## The electron affinity and band gap of films that contain aluminium

Using PBE+D3 in CP2K, the electron affinity and band gap were calculated for 19 films that contain aluminium, and these values make up the table below. The geometries were not relaxed as part of these calculations, but had been relaxed beforehand with PBEsol.

| crystal | crystal structure | film | electron affinity (eV) | band gap (eV) |
|---|---|---|---|---|
| AlInCu2O4(11-20) | P-3m1 | 7.7 Å | 4.185 | 0.2 |
| Al2BP3(100) | I-4m2 | 7.2 Å | 4.985 | 0.3 |
| AlGaAsN(11-20) | R3m | 5.4 Å | 4.680 | 0.3 |
| GaAlSb2(100) | P-4m2 | 15.2 Å | 4.134 | 0.5 |
| AlB2PN2(100) | Imm2 | 5.1 Å | 4.542 | 0.6 |
| Al2AsP(11-20) | R3m | 17.7 Å | 4.391 | 1.0 |
| Al5As4P(11-20) | R3m | 8.0 Å | 4.346 | 1.2 |
| AlInCdO4(11-20) | R3m | 8.3 Å | 4.678 | 1.3 |
| InAlN2(010) | Pna2_1 | 6.6 Å | 4.204 | 1.3 |
| Al5As2P3(100) | Imm2 | 7.9 Å | 4.404 | 1.3 |
| Al4InP5(11-20) | R3m | 7.8 Å | 4.339 | 1.4 |
| Al2GaN3(11-20) | P3m1 | 4.7 Å | 3.741 | 1.5 |
| Al2SbAs(11-20) | P3m1 | 4.2 Å | 3.809 | 1.7 |
| Al2InP3(11-20) | P3m1 | 4.0 Å | 3.889 | 2.2 |
| AlN(10-10) | wurtzite | 10.8 Å | 2.973 | 2.7 |
| AlGaO3(100) | C2/m | 17.5 Å | 3.695 | 3.2 |
| LaAlO3(11-20) | R-3c | 8.0 Å | 2.425 | 3.8 |
| LiAlO2(001) | P4_12_12 | 6.3 Å | 2.564 | 3.9 |
| CaLiAlF6(11-20) | P312 | 10.0 Å | 2.316 | 6.3 |

In most cases, the crystals with a larger electron affinity are the ones whose band gap is smaller, so the two properties tend to change in opposite directions. An example that breaks the trend is AlInCdO4(11-20), whose electron affinity of 4.678 eV is larger than the 4.185 eV of AlInCu2O4(11-20), but whose band gap of 1.3 eV is larger than the 0.2 eV of AlInCu2O4(11-20). The same kind of deviation also appears for Al5As2P3(100) and GaAlSb2(100). Although Al5As2P3(100) has the larger electron affinity, with 4.404 eV compared to 4.134 eV for GaAlSb2(100), its band gap is larger, at 1.3 eV against 0.5 eV.